## Computed surface energy, ionisation energy, electron affinity and band gap for films that contain hydrogen

Calculations with r2SCAN in VASP supply the surface energy, ionisation energy, electron affinity and band gap of 13 films that contain hydrogen, which the following table sets side by side.

\begin{tabular}{lrrrrrr}
\hline
crystal & crystal structure & film & surface energy (J/m²) & ionisation energy (eV) & electron affinity (eV) & band gap (eV) \\
\hline
KHF2(100) & I4/mcm & 8.4 Å & 0.30 & 8.59 & 0.9 & 7.74 \\
NaHO(010) & P2\_1/m & 8.4 Å & 0.53 & 4.45 & 1.2 & 3.27 \\
SrHBr(100) & P4/nmm & 10.5 Å & 0.51 & 5.46 & 1.2 & 4.26 \\
LiH(001) & rock salt & 16.1 Å & 0.38 & 4.31 & 1.4 & 2.90 \\
BaH2(100) & Pnma & 16.6 Å & 0.43 & 4.96 & 1.7 & 3.22 \\
Cs2PtH3F3(110) & Fmm2 & 12.4 Å & 0.17 & 5.74 & 2.8 & 2.90 \\
Ca3H2I4(100) & I4/mmm & 8.9 Å & 0.15 & 6.60 & 2.9 & 3.75 \\
LaHS(100) & P4/nmm & 16.3 Å & 1.03 & 3.87 & 3.0 & 0.87 \\
YH2Cl(11-20) & P6/mmm & 11.4 Å & 0.56 & 5.01 & 3.3 & 1.72 \\
SrGaSiH(11-20) & P3m1 & 8.4 Å & 0.90 & 4.01 & 3.3 & 0.71 \\
CaGaGeH(11-20) & P3m1 & 4.2 Å & 0.84 & 4.14 & 3.4 & 0.70 \\
SrAlSnH(11-20) & P3m1 & 8.9 Å & 0.81 & 4.04 & 3.5 & 0.59 \\
CdHClO(11-20) & P6\_3mc & 9.1 Å & 0.49 & 7.28 & 3.8 & 3.49 \\
\hline
\end{tabular}

The highest ionisation energy belongs to KHF2(100) (8.59 eV) and the lowest to LaHS(100) (3.87 eV). Where the ionisation energy is higher, the band gap tends to be larger too. With an ionisation energy of 5.74 eV, Cs2PtH3F3(110) outranks NaHO(010) at 4.45 eV. Its band gap, however, comes out smaller: 2.90 eV for Cs2PtH3F3(110) against 3.27 eV for NaHO(010).